Table 1 lists the volume per atom and density of 9 crystals that contain silicon, calculated at the PBEsol level with VASP 6.6.1. The column of mean atomic masses follows from the composition alone and required no calculation.

| crystal | volume per atom (Å³) | density (g/cm³) | mean atomic mass (u) |
|---|---|---|---|
| La2FeSiO6 (P4/mmm) | 10.87 | 6.995 | 45.77 |
| VWSi (P-62m) | 13.88 | 10.486 | 87.62 |
| Mn2Al2SiGe (P4mm) | 14.01 | 5.226 | 44.09 |
| Pt3RuSi3Ge (R3) | 14.18 | 12.342 | 105.40 |
| Ni2Pd5Si2Ge2 (P3m1) | 14.50 | 8.856 | 77.36 |
| Pt4Si3Ge (Pm) | 15.22 | 12.784 | 117.15 |
| Pd4SiGe3 (Pm) | 15.52 | 8.985 | 83.96 |
| Si5Ge7 (P3m1) | 21.71 | 4.135 | 54.07 |
| ZrSi4Ge5 (Imm2) | 22.71 | 4.144 | 56.67 |

At 12.784 g/cm³, the density of Pt4Si3Ge is the highest in the table. That of Si5Ge7, 4.135 g/cm³, is the lowest. Crystals with a higher density tend to have a higher mean atomic mass as well. For La2FeSiO6 and ZrSi4Ge5, the trend does not hold: the density is 6.995 g/cm³ for La2FeSiO6 and 4.144 g/cm³ for ZrSi4Ge5, whereas the mean atomic mass is 45.77 u and 56.67 u, respectively, so the mean atomic mass of La2FeSiO6 is lower. The lower density of ZrSi4Ge5 compared with La2FeSiO6, despite its heavier atoms, follows from its volume per atom of 22.71 Å³ against 10.87 Å³. As density equals mean atomic mass divided by volume per atom, the larger volume accounts for the difference.